For 10 crystals that contain silicon I calculated the minimum direct gap and mean nearest-neighbour distance with revPBE, using GPAW 26.7.0. The results are in the table.

```
crystal      structure  minimum direct gap (eV)  mean nearest-neighbour distance (Å)
SiGe2             P3m1                    0.488                                2.452
Si3Ge            P-3m1                    0.607                                2.398
Si3Ge             Imm2                    0.643                                2.395
SiGePb2C4         P3m1                    0.265                                2.039
HfSiC2            P3m1                    1.353                                1.971
SiC        zinc blende                    4.519                                1.907
SiC             P6_3mc                    3.340                                1.905
TiSiO4            Cmmm                    1.145                                1.855
SiGeO4            Cmmm                    2.463                                1.838
SiO2            rutile                    4.688                                1.788
```

Of all the crystals in the table, SiGe2 came out with the largest mean nearest-neighbour distance, 2.452 Å, while SiO2 came out with the smallest mean nearest-neighbour distance, 1.788 Å. There was a general tendency for a larger mean nearest-neighbour distance to go with a smaller minimum direct gap. Si3Ge (P-3m1) and SiGePb2C4 did not fit this. The mean nearest-neighbour distance of Si3Ge (P-3m1) was larger (2.398 Å against 2.039 Å), but its minimum direct gap was larger, 0.607 eV against 0.265 eV.